The table below gives the density and volume per atom of 12 crystals of space group Pm-3m, which I calculated with PBEsol in VASP 6.6.1. Note on the table: the mean atomic mass is taken from the formula and is not a calculated quantity.

| crystal | density (g/cm³) | volume per atom (Å³) | mean atomic mass (u) |
|---|---|---|---|
| P | 3.6 | 14.23 | 31.0 |
| Ni5Si8 | 5.3 | 12.53 | 39.9 |
| AlFe3B | 6.3 | 10.77 | 41.1 |
| Ti | 4.6 | 17.37 | 47.9 |
| Ga3InN | 6.7 | 16.73 | 67.6 |
| Se | 6.0 | 21.76 | 79.0 |
| Pb2S3 | 6.4 | 26.41 | 102.1 |
| Rh | 10.9 | 15.63 | 102.9 |
| Sb | 7.0 | 28.95 | 121.8 |
| I | 5.5 | 38.40 | 126.9 |
| SnPb3Se4 | 7.9 | 27.92 | 132.0 |
| Hg | 13.0 | 25.54 | 200.6 |

At the top end of volume per atom is I with 38.40 Å³. At the bottom end is AlFe3B with 10.77 Å³. I see a general tendency for volume per atom and mean atomic mass to increase together. Sb goes against this. Its volume per atom is larger than that of Hg (28.95 Å³ against 25.54 Å³), yet its mean atomic mass is lower (121.8 u against 200.6 u). P and AlFe3B likewise go against the tendency. Although P has the larger volume per atom of the two, at 14.23 Å³ versus 10.77 Å³ for AlFe3B, its mean atomic mass of 31.0 u is lower than that of AlFe3B, which is 41.1 u.